Using UPET 0.3.1 with PET-OMat-S, the minimum optical phonon frequency and lattice parameter c were calculated for 11 crystals of space group R3c that contain oxygen, and the results are collected below.

```
crystal	min. optical phonon at Γ (cm⁻¹)	c (Å)
ScAlO3	228.3	13.32
MnGeO3	155.0	13.20
MnPtO3	138.9	13.81
ScBiO3	78.1	14.62
MgTiO3	225.7	13.93
MgSnO3	176.4	14.21
MgSiO3	260.1	12.53
BiFeO3	85.8	14.10
CrRuO3	159.2	13.97
MnSnO3	139.7	14.29
ZrMnO3	133.4	14.60
```

In general, the minimum optical phonon frequency is lower where the lattice parameter c is larger, although the trend is not strict. The tendency does not hold for MgSnO3 compared with MnPtO3. Although the lattice parameter c of MgSnO3 is larger, 14.21 Å as opposed to 13.81 Å, its minimum optical phonon frequency of 176.4 cm⁻¹ is higher than the 138.9 cm⁻¹ of MnPtO3. MgTiO3 and MnGeO3 also do not follow the trend. The lattice parameter c is larger for MgTiO3 (13.93 Å) than for MnGeO3 (13.20 Å), while the minimum optical phonon frequency of MgTiO3 (225.7 cm⁻¹) is higher than that of MnGeO3 (155.0 cm⁻¹). Among the crystals listed, ScBiO3 has the largest lattice parameter c (14.62 Å) and MgSiO3 the smallest (12.53 Å).